Using VASP at the LAK level, we calculated the maximum atomic spin moments of 8 crystals that contain carbon. The table summarizes the results. Before the calculations, each crystal structure was relaxed with r2SCAN. The mean atomic mass requires no calculation, as the formula determines it.

\begin{tabular}{lrr}
\hline
crystal & max. spin moment of an atom (μB) & mean atomic mass (u) \\
\hline
Fe4AsC2Cl (P-6m2) & 2.7 & 44.72 \\
Mn4AsC2Cl (P-6m2) & 3.4 & 44.27 \\
Fe3C (Pnma) & 2.7 & 44.89 \\
Mg2Co3Pt3C2 (P-4m2) & 1.9 & 83.47 \\
Mg2Fe3Co3C2 (P-4m2) & 2.7 & 41.70 \\
TiCrCN (Cm) & 2.5 & 31.47 \\
TiTa2Cr2C5 (I4/mmm) & 2.5 & 57.38 \\
VSi4C5 (R3m) & 1.0 & 22.33 \\
\hline
\end{tabular}

Mn4AsC2Cl has the largest maximum atomic spin moment in the table at 3.4 μB, while VSi4C5 has the smallest at 1.0 μB. Knowing the mean atomic mass of a crystal in this table says little about its maximum atomic spin moment.